Degree of spin polarisation near the Fermi level and volume per atom of crystals that contain silver

This table collects calculated degree of spin polarisation near the Fermi level and volume per atom for 15 crystals that contain silver, obtained with PBEsol in Quantum ESPRESSO.

| crystal | structure | degree of spin polarisation (%) | volume per atom (Å³) |
|---|---|---|---|
| CoNi2Ag3 | Cm | 76.99 | 13.81 |
| Sr2CrAgO4 | P4/mmm | 76.97 | 14.00 |
| CoCuAg2 | P4mm | 70.88 | 13.83 |
| Co3Ag | P-6m2 | 68.58 | 12.10 |
| MnAgSi | half-Heusler | 66.28 | 17.26 |
| Ni2AgAu | P2/m | 63.43 | 13.75 |
| CrAgTe2 | P-3m1 | 60.62 | 22.89 |
| CoCu2Ag | R3m | 58.70 | 12.59 |
| CaCoAgAs2 | I-4m2 | 53.16 | 18.19 |
| MnAg2Sn | Heusler | 33.27 | 17.58 |
| MnCoAgGe | F-43m | 31.67 | 13.49 |
| TiAl4Ag2Mo | P4/mmm | 22.40 | 15.49 |
| Mn2NiAgSb2 | R3m | 17.89 | 18.78 |
| MnFeAgGe | F-43m | 7.43 | 13.65 |
| MnNiAgGe | F-43m | 1.11 | 13.85 |

The highest degree of spin polarisation near the Fermi level in the table belongs to CoNi2Ag3, at 76.99 %, and the lowest to MnNiAgGe, at 1.11 %. The table shows no clear relation between the degree of spin polarisation near the Fermi level and the volume per atom.